**Results for crystals that contain potassium: minimum direct gaps**

We calculated the minimum direct gaps of 11 crystals that contain potassium with HSE03, using VASP 6.6.1, and collect the results here. Structure relaxation had been done separately, with r2SCAN. The column with the mean atomic mass needs no calculation, since it follows from the formula.

| crystal | minimum direct gap (eV) | mean atomic mass (u) |
|---|---|---|
| K2SnI6 (P4/mnc) | 1.2 | 106.48 |
| K2CuSbI6 (Fm-3m) | 1.7 | 102.49 |
| KLaHfTiO6 (F-43m) | 3.6 | 50.04 |
| KScSn2O6 (Amm2) | 3.5 | 41.75 |
| KLaZrTiO6 (I-4) | 3.9 | 41.31 |
| KScZr2O6 (Amm2) | 5.2 | 36.25 |
| K2GeF6 (P-3m1) | 8.4 | 29.42 |
| KScTi2O6 (Amm2) | 4.2 | 27.58 |
| K2TiF6 (P-3m1) | 6.7 | 26.67 |
| KSi2BO6 (P2_12_12_1) | 7.1 | 20.21 |
| KBe2BO3F2 (R-3c) | 7.9 | 17.10 |

The minimum direct gap is largest for K2GeF6, with 8.4 eV, and smallest for K2SnI6, with 1.2 eV. The minimum direct gap and the mean atomic mass tend to move in opposite directions, so a larger minimum direct gap usually comes with a lower mean atomic mass.

The trend does not hold for K2GeF6 and K2TiF6. With 8.4 eV against 6.7 eV, K2GeF6 has the larger minimum direct gap, and still its mean atomic mass, at 29.42 u, is higher than that of K2TiF6, at 26.67 u. If we split the table, the 3 crystals that contain fluorine come to a mean minimum direct gap of 7.7 eV, compared with 3.8 eV for the remaining ones.